The table lists the bulk modulus, shear modulus and transverse speed of sound of 6 crystals of space group C2/m that contain phosphorus, calculated with PET-OMat-S in UPET. Unlike the other columns, the mean atomic mass is determined by the formula alone.

| crystal | bulk modulus (GPa) | shear modulus (GPa) | transverse speed of sound (km/s) | mean atomic mass (u) |
|---|---|---|---|---|
| TaNb2P3 | 164.5 | 54.02 | 2.6 | 76.6 |
| NiSnP2O8 | 84.4 | 59.46 | 3.7 | 30.6 |
| TaAsP | 129.4 | 76.90 | 2.9 | 95.6 |
| Na7Ag2P3 | 17.2 | 7.02 | 2.0 | 39.1 |
| SrCaZn4P4 | 63.2 | 41.49 | 3.1 | 51.3 |
| Al3In5P8 | 64.8 | 20.21 | 2.1 | 56.4 |

Transverse speed of sound and shear modulus broadly go together in this set, with a higher transverse speed of sound usually matched by a higher shear modulus. The tendency does not hold for NiSnP2O8 and TaAsP. Although NiSnP2O8 has a higher transverse speed of sound (3.7 km/s, against 2.9 km/s for TaAsP), its shear modulus of 59.46 GPa is lower than the 76.90 GPa of TaAsP. The highest transverse speed of sound in the table belongs to NiSnP2O8 (3.7 km/s). The lowest belongs to Na7Ag2P3 (2.0 km/s).